# Lattice parameter c and effective hole mass for a set of crystals of space group R3

This table covers 11 crystals of space group R3. The lattice parameter c and effective hole mass shown for each were calculated with SCAN, with VASP as the code.

| crystal | c (Å) | hole mass (mₑ) |
|---|---|---|
| Sc3BiO6 | 14.42 | 7.71 |
| NaLiTaNbO6 | 13.86 | 2.39 |
| Al3InO6 | 13.29 | 2.10 |
| YAlIn2O6 | 14.34 | 2.02 |
| Sc2AlBiO6 | 13.95 | 1.80 |
| Al3BiO6 | 13.36 | 1.70 |
| LiTaNbHO6 | 14.20 | 1.68 |
| ScAl2BiO6 | 13.17 | 1.55 |
| Si13C | 9.13 | 0.30 |
| Si13Sn | 9.53 | 0.23 |
| Si13Ge | 9.43 | 0.23 |

With lattice parameters c of 14.42 Å and 14.34 Å, Sc3BiO6 and YAlIn2O6 are almost level, but the effective hole mass separates them clearly: 7.71 mₑ against 2.02 mₑ. The lattice parameter c and the effective hole mass mostly move together here. A crystal with a larger lattice parameter c usually also has a larger effective hole mass. For LiTaNbHO6 against Al3InO6 it works the other way: the larger lattice parameter c belongs to LiTaNbHO6 (14.20 Å against 13.29 Å), but the effective hole mass of LiTaNbHO6 is smaller (1.68 mₑ against 2.10 mₑ). If we take only the 8 crystals that contain oxygen, the mean effective hole mass is 2.62 mₑ. For the rest it is 0.25 mₑ.